## Crystals of two elements and their calculated elastic constant C13, elastic constant C12, shear modulus and elastic constant C44

For 9 crystals of two elements, the elastic constant C13, elastic constant C12, shear modulus and elastic constant C44 were computed at the HISS level with the unnamed plane-wave code. The results are collected in the table.

| crystal | C13 (GPa) | C12 (GPa) | shear modulus (GPa) | C44 (GPa) |
|---|---|---|---|---|
| Pt3Re (I4/mmm) | 262 | 284.2 | 164.0 | 206 |
| Lu2C (R-3m) | 20 | 46.5 | 54.4 | 31 |
| Y2C (R-3m) | 23 | 44.4 | 43.5 | 24 |
| ScCu (CsCl type) | 53 | 57.7 | 48.6 | 45 |
| ZnS (wurtzite) | 47 | 60.8 | 37.3 | 32 |
| MgS (wurtzite) | 44 | 51.4 | 21.6 | 21 |
| NbAu3 (P4/mmm) | 149 | 123.5 | 48.7 | 72 |
| TaPd (P4/nmm) | 182 | 218.5 | 97.8 | 135 |
| ScCo (CsCl type) | 72 | 67.0 | 104.3 | 109 |

The elastic constant C44 is mostly higher where the shear modulus is higher. Against this trend, the elastic constant C44 of Lu2C (31 GPa) is lower than that of ScCu (45 GPa), even though the shear modulus of Lu2C (54.4 GPa) is higher than that of ScCu (48.6 GPa). Of all entries, the shear modulus is highest for Pt3Re (164.0 GPa) and lowest for MgS (21.6 GPa).